**Results for crystals that contain cobalt: density, formation energy and volume per atom**

We ran MACE-MPA-0 calculations in MACE for 10 crystals that contain cobalt, and the table shows the resulting density, formation energy and volume per atom. Unlike the other columns, the mean atomic mass is worked out from the formula alone.

```
crystal              density (g/cm³)  mean atomic mass (u)  formation energy (eV/atom)  volume per atom (Å³)
TiCo6SiGe5 (P6mm)               7.83                    61                       -0.31                  12.9
Fe2CoNi8Pd (P4/mmm)             8.96                    62                       -0.03                  11.5
Co4NiCu3 (P2)                   8.90                    61                        0.11                  11.3
CoIrSi4 (R-3m)                  7.05                    61                       -0.48                  14.3
Fe3Co4Pd5 (Pmmm)                9.68                    78                        0.00                  13.4
CoSb2 (Pnnm)                    8.08                   101                       -0.17                  20.7
Al3CoCu (P3m1)                  4.79                    41                       -0.40                  14.1
Co2NiRuSi8 (Cm)                 5.11                    42                       -0.41                  13.6
Ti3CoNi2Si2Ge (Pm)              6.18                    50                       -0.75                  13.4
CoNiGe4 (R-3m)                  7.27                    68                       -0.17                  15.5
```

Crystals with a higher formation energy tend to have a higher density as well, though not in every case. One exception is Al3CoCu. Its formation energy is higher than that of CoIrSi4 (-0.40 eV/atom against -0.48 eV/atom), yet its density is lower (4.79 g/cm³ against 7.05 g/cm³). The 4 crystals that contain silicon have a mean density of 6.54 g/cm³. The others average 7.95 g/cm³. The density spans from 4.79 g/cm³ for Al3CoCu up to 9.68 g/cm³ for Fe3Co4Pd5.

Calculations of this kind do not show whether all of these crystals can actually be made, and some of them exist only on paper.